A table of crystals of space group Imm2 with their formation energy and density of states near the Fermi level

Below are the formation energy and density of states near the Fermi level of 6 crystals of space group Imm2. We calculated them with PBE, using VASP. Bear in mind that the mean atomic mass is not a computed value. The formula fixes it.

| crystal | formation energy (eV/atom) | mean atomic mass (u) | DOS within 0.2 eV of the Fermi level (states/eV per atom) |
|---|---|---|---|
| Ti3MoN2 | -1.0747 | 44.6 | 0.700 |
| La2AlPtPb2 | -0.5487 | 152.4 | 0.666 |
| CaZrSi2Sn2 | -0.1446 | 70.8 | 0.526 |
| ZrNb2Mo2N5 | -0.8033 | 53.9 | 0.417 |
| Zr2Si3Ge3C2 | 0.0971 | 50.9 | 0.391 |
| AlIn4AsN4 | -0.0863 | 61.7 | 0.149 |

Ti3MoN2 has the highest density of states near the Fermi level in the table, at 0.700 states/eV per atom. AlIn4AsN4 has the lowest density of states near the Fermi level, at 0.149 states/eV per atom. Here density of states near the Fermi level and formation energy mostly move in opposite directions. A higher density of states near the Fermi level usually comes with a lower formation energy. Compare La2AlPtPb2 and ZrNb2Mo2N5. La2AlPtPb2 has the higher density of states near the Fermi level, 0.666 states/eV per atom against 0.417 states/eV per atom. But its formation energy, -0.5487 eV/atom, is higher than the -0.8033 eV/atom of ZrNb2Mo2N5.